Using the unnamed code with r2SCAN, we computed the minimum direct gap, static permittivity and birefringence of 8 crystals that contain potassium. The table summarizes the results.

```
crystal,minimum direct gap (eV),static relative permittivity,"birefringence, extraordinary less ordinary index"
KMg2GaS4 (I-42m),3.37,8,-0.037
KBrO3 (R3m),4.20,6,-0.133
K2Na3Br5 (I4/mmm),4.80,8,-0.006
K2HF (P4/mmm),4.53,6,-0.008
K2Na3F5 (I4/mmm),6.72,11,-0.011
KNbO3 (R3m),3.67,33,-0.098
K3I2Cl (P-3m1),4.46,5,-0.009
K2NaAlF6 (Fm-3m),8.19,6,0.000
```

As the minimum direct gap rises, the birefringence mostly rises too, though not in every case. Despite a minimum direct gap of 4.20 eV, larger than the 3.37 eV of KMg2GaS4, KBrO3 has a birefringence of -0.133, which is lower than the -0.037 of KMg2GaS4. For the 3 crystals that contain sodium, the mean minimum direct gap is 6.57 eV, compared with 4.05 eV for all other entries.